Data for crystals of space group P-6m2: calculated maximum atomic spin moment and degree of spin polarisation near the Fermi level

Listed here are 14 crystals of space group P-6m2 with their maximum atomic spin moment and degree of spin polarisation near the Fermi level. These are calculated values, obtained with SCAN in VASP, not measurements. The crystal structures were relaxed beforehand with PBE, a different method from the one used for the values here.

```
crystal     max. spin moment of an atom (μB)  degree of spin polarisation (%)
Mn6GaSn                                 3.17                             0.28
Co2PdIrGe2                              1.68                            24.28
Co2PdPtGe2                              1.71                            24.50
Mn6AlSn                                 3.19                            26.07
Fe6SnAs                                 2.71                            29.89
AlCo2Ag                                 1.60                            30.27
Co2CuAg                                 1.96                            43.10
Mn6InSn                                 3.16                            45.50
Ni3Pt                                   1.05                            56.06
FeNi3                                   2.85                            64.79
V3GeS4O                                 2.54                            71.22
CrWN2                                   1.83                            74.96
Ni3Pd                                   0.87                            78.66
Fe3GeS4O                                3.54                            86.29
```

The degree of spin polarisation near the Fermi level does not follow the maximum atomic spin moment in any clear way across the crystals listed. Of the crystals listed, 3 contain manganese. Their mean maximum atomic spin moment is 3.17 μB, while that of the others is 2.03 μB. Mn6GaSn and Mn6InSn have nearly the same maximum atomic spin moment (3.17 μB and 3.16 μB), but clearly different degrees of spin polarisation near the Fermi level: 0.28 % and 45.50 %. Consider Mn6AlSn 3.19 μB, Mn6GaSn 3.17 μB, Mn6InSn 3.16 μB. Here one element moves down its group while the rest stay the same, and the maximum atomic spin moment decreases each time.